## Tin-doped crystals and their change in volume per atom, distance to the site's neighbours and substitution energy

The table lists the change in volume per atom, distance to the site's neighbours and substitution energy of 6 tin-doped crystals. All values were calculated with PET-OMat-S in UPET 0.3.1.

```
crystal,crystal structure,defect,change in volume (%),mean distance to neighbours (Å),substitution energy (eV)
LiPF6,R-3,"Sn-doped, +3% biaxial strain in the (0001) plane, cell of 32 atoms",5.344,1.989,3.6
MgAl2O4,R3m,"Sn-doped, cell of 28 atoms",5.110,2.109,4.7
Cu3PSe4,Pmn2_1,"Sn-doped, cell of 32 atoms",2.397,2.574,-0.9
GaAlAs2,P-4m2,"Sn-doped, cell of 32 atoms",1.661,2.649,0.8
NbAl3,I4/mmm,"Sn-doped, cell of 36 atoms",1.416,2.898,1.3
InSb,Cmcm,"Sn-doped, cell of 24 atoms",-0.357,3.140,0.1
```

If the crystals are sorted by the distance to the site's neighbours upward, they are sorted by the change in volume per atom downward. This holds for all of them. The distance to the site's neighbours is largest for Sn-doped InSb (3.140 Å) and smallest for Sn-doped LiPF6 (1.989 Å).

All defects are neutral. Atoms are exchanged with the pure elements.